Table of substitution energy, distance to the site's neighbours and change in volume per atom for arsenic-doped crystals

This entry holds the substitution energy, distance to the site's neighbours and change in volume per atom of 8 arsenic-doped crystals, as calculated with PBEsol in the unnamed code.

```
crystal,crystal structure,defect,substitution energy (eV),mean distance to neighbours (Å),change in volume (%)
TiO2,I4_1/amd,"As-doped, cell of 30 atoms",7.5,2.434,5.575
CoNi2Si6,Immm,"As-doped, cell of 36 atoms",1.1,2.358,1.298
Ge3Sn,Fmm2,"As-doped, cell of 32 atoms",0.3,2.539,-0.763
HgSe,zinc blende,"As-doped, cell of 32 atoms",1.0,2.544,-0.481
MgCN2,R-3m,"As-doped, cell of 64 atoms",4.4,1.716,3.426
Sc4C3,I-43d,"As-doped, cell of 28 atoms",-0.1,2.502,4.526
Bi,R-3m,"As-doped, cell of 32 atoms",0.2,3.135,-1.081
SiGe,P2_1/m,"As-doped, +2% biaxial strain in the (001) plane, cell of 32 atoms",0.5,2.497,-0.208
```

Crystals with a larger distance to the site's neighbours tend to have a smaller change in volume per atom, though not in every case. As-doped TiO2 and As-doped MgCN2 go against this tendency. As-doped TiO2 has the larger distance to the site's neighbours (2.434 Å against 1.716 Å), yet its change in volume per atom is larger (5.575 % against 3.426 %). The largest change in volume per atom in the table belongs to As-doped TiO2 (5.575 %), the smallest to As-doped Bi (-1.081 %). As-doped Ge3Sn and As-doped Sc4C3 have nearly the same distance to the site's neighbours (2.539 Å and 2.502 Å), but their changes in volume per atom differ clearly, -0.763 % against 4.526 %.

All defects are taken as neutral. Their energies refer to atoms exchanged with the pure elements.